### Crystals of four elements compared by Young's modulus, minimum optical phonon frequency and heat capacity at 300 K

The table lists 9 crystals of four elements with their Young's modulus, minimum optical phonon frequency and heat capacity at 300 K. All values come from PBEsol calculations run in VASP 6.6.1.

| crystal | structure | Young's modulus (GPa) | min. optical phonon at Γ (cm⁻¹) | isobaric heat capacity at 300 K (J/(K·mol of atoms)) |
|---|---|---|---|---|
| CdHgTeSe | Pmm2 | 38.15 | 25 | 24.4 |
| Li2ZnSnS4 | I-42m | 49.09 | 90 | 21.9 |
| Hf2NbCN2 | I4mm | 447.46 | 130 | 19.8 |
| MgCd2Te2Se | P3m1 | 37.95 | 28 | 24.1 |
| AlIn2AsP2 | I-4m2 | 86.41 | 55 | 22.5 |
| Ti2NbCN2 | I4mm | 489.36 | 187 | 18.7 |
| BeCdTeSe | Pmm2 | 63.06 | 64 | 22.8 |
| Cu2ZnSnSe4 | I-42m | 66.55 | 55 | 23.9 |
| Ga4SbAs2P | P-42m | 101.10 | 66 | 23.2 |

- Put the heat capacity at 300 K next to the minimum optical phonon frequency. Where the heat capacity at 300 K is higher, the minimum optical phonon frequency is mostly lower.
- Not every pair follows this. For Ga4SbAs2P, the heat capacity at 300 K is 23.2 J/(K·mol of atoms), above the 22.5 J/(K·mol of atoms) of AlIn2AsP2. But the minimum optical phonon frequency of Ga4SbAs2P is 66 cm⁻¹, which is higher than the 55 cm⁻¹ of AlIn2AsP2.
- Take the 4 crystals that contain selenium as one group. Their heat capacity at 300 K averages 23.8 J/(K·mol of atoms). Everything else averages 21.2 J/(K·mol of atoms).

A word of caution. Some of these crystals exist only on paper. Calculations of this kind cannot tell whether they can be made.